Using the unnamed code and HSE06, we calculated the density, mean nearest-neighbour distance and band gap for 12 crystals of space group P4/mmm, and the table shows the results. The mean atomic mass is simply worked out from the formula, not calculated like the other properties.

\begin{tabular}{lrrrr}
\hline
crystal & mean atomic mass (u) & density (g/cm³) & mean nearest-neighbour distance (Å) & band gap (eV) \\
\hline
CaCuO2 & 34 & 4.8 & 2.064 & 0.0 \\
TiCrN2 & 32 & 5.8 & 2.081 & 0.0 \\
SrSc2HfO6 & 45 & 6.0 & 2.121 & 3.0 \\
Ba2NbGaO6 & 53 & 6.7 & 2.134 & 2.1 \\
GdBi2ClO4 & 84 & 8.2 & 2.393 & 2.4 \\
SrCaF4 & 34 & 3.8 & 2.419 & 9.0 \\
Ba3ZnP2O & 79 & 4.2 & 2.486 & 1.2 \\
AlInIr6 & 162 & 18.4 & 2.696 & 0.0 \\
FePd3 & 94 & 10.7 & 2.727 & 0.0 \\
FePt3 & 160 & 18.2 & 2.739 & 0.0 \\
Lu2SeS & 115 & 9.2 & 2.752 & 0.0 \\
SnPbTe2 & 145 & 7.2 & 3.220 & 0.3 \\
\hline
\end{tabular}

SnPbTe2 has the largest mean nearest-neighbour distance in the table, at 3.220 Å, and CaCuO2 the smallest, at 2.064 Å. There is a clear tendency here for a higher mean atomic mass to come with a larger mean nearest-neighbour distance. AlInIr6 and Lu2SeS go against this trend. AlInIr6 has the higher mean atomic mass (162 u against 115 u), yet its mean nearest-neighbour distance is smaller, at 2.696 Å against 2.752 Å. A further case involves Ba2NbGaO6 and SrCaF4: although Ba2NbGaO6 has the higher mean atomic mass, 53 u to the 34 u of SrCaF4, the mean nearest-neighbour distance of Ba2NbGaO6 is smaller, 2.134 Å against 2.419 Å.